Minimum direct gaps of crystals that contain oxygen

The following table gathers 15 crystals that contain oxygen, together with their minimum direct gaps as calculated at the PBEsol+U level in Quantum ESPRESSO 7.5. The structures entering these calculations come from an earlier relaxation with PBEsol. The mean atomic mass in the table is not a result of the calculations, since it follows directly from the chemical formula.

| crystal | structure | minimum direct gap (eV) | mean atomic mass (u) |
|---|---|---|---|
| ZrTiPb2O6 | Imm2 | 2.78 | 64.9 |
| TiHgB2O6 | R-3 | 2.51 | 36.6 |
| Sr2HfTiO6 | I4/m | 3.00 | 49.8 |
| MgAlInO4 | R3m | 2.80 | 32.9 |
| SnSiO4 | Cmmm | 2.09 | 35.1 |
| Ba3ZrTi2O9 | P-3m1 | 2.52 | 49.5 |
| BaSrTi2O6 | Fm-3m | 2.18 | 41.7 |
| CdFe2O4 | I4_1/amd | 1.61 | 41.2 |
| PbTiO3 | R3m | 2.43 | 60.6 |
| TiSiO4 | Fmmm | 3.69 | 23.3 |
| La2ZnO4 | I4/mmm | 2.88 | 58.2 |
| BaTi2SnO6 | P4/mmm | 1.82 | 44.8 |
| Ba2CuBrO2 | R-3m | 2.86 | 75.0 |
| MgZn2CdO4 | P3m1 | 0.52 | 41.4 |
| KLaTi2O6 | P4/mmm | 2.29 | 37.0 |

As for the minimum direct gap, the two ends of the range are marked by TiSiO4 with 3.69 eV and by MgZn2CdO4 with 0.52 eV. If you compare the mean atomic mass with the minimum direct gap, you will not find a consistent pattern in this table. Although the mean atomic mass of BaSrTi2O6 (41.7 u) is close to that of MgZn2CdO4 (41.4 u), the minimum direct gap is 2.18 eV for BaSrTi2O6 and 0.52 eV for MgZn2CdO4.